Minimum optical phonon frequency, elastic constant C13 and bulk modulus of crystals of space group P3m1: calculated values

The following table gives calculated values of the minimum optical phonon frequency, elastic constant C13 and bulk modulus for 9 crystals of space group P3m1. All calculations were carried out with MACE-MPA-0 in MACE.

| crystal | min. optical phonon at Γ (cm⁻¹) | C13 (GPa) | bulk modulus (GPa) |
|---|---|---|---|
| KLaZnH6 | 113.2 | 24.34 | 47.0 |
| ZrTiMoN3 | 101.3 | 193.00 | 240.8 |
| HfNb2SiC2 | 91.6 | 142.85 | 195.7 |
| FeCuSe2 | 44.6 | 48.34 | 54.9 |
| ZnCd2CuO4 | 33.6 | 87.95 | 104.9 |
| Mg2Zn3CdS6 | 32.2 | 38.54 | 60.0 |
| MgCd3Se2S2 | 30.6 | 30.87 | 45.9 |
| Hg2TeSe | 25.0 | 23.54 | 37.0 |
| Hg4SeS3 | 13.2 | 30.98 | 45.4 |

The values of the elastic constant C13 spanned the range between Hg2TeSe, with 23.54 GPa, and ZrTiMoN3, with 193.00 GPa. Crystals with a higher bulk modulus tended to have a higher elastic constant C13 as well. An exception was found in KLaZnH6 and Hg4SeS3. Although the bulk modulus was higher for KLaZnH6 (47.0 GPa) than for Hg4SeS3 (45.4 GPa), the elastic constant C13 of KLaZnH6 was lower: 24.34 GPa against 30.98 GPa. Crystals that contain selenium, of which there were 4, had a mean elastic constant C13 of 33.43 GPa, compared with 97.34 GPa for all others. Not all of these crystals were necessarily possible to make. The calculations did not decide this, and some existed only on paper.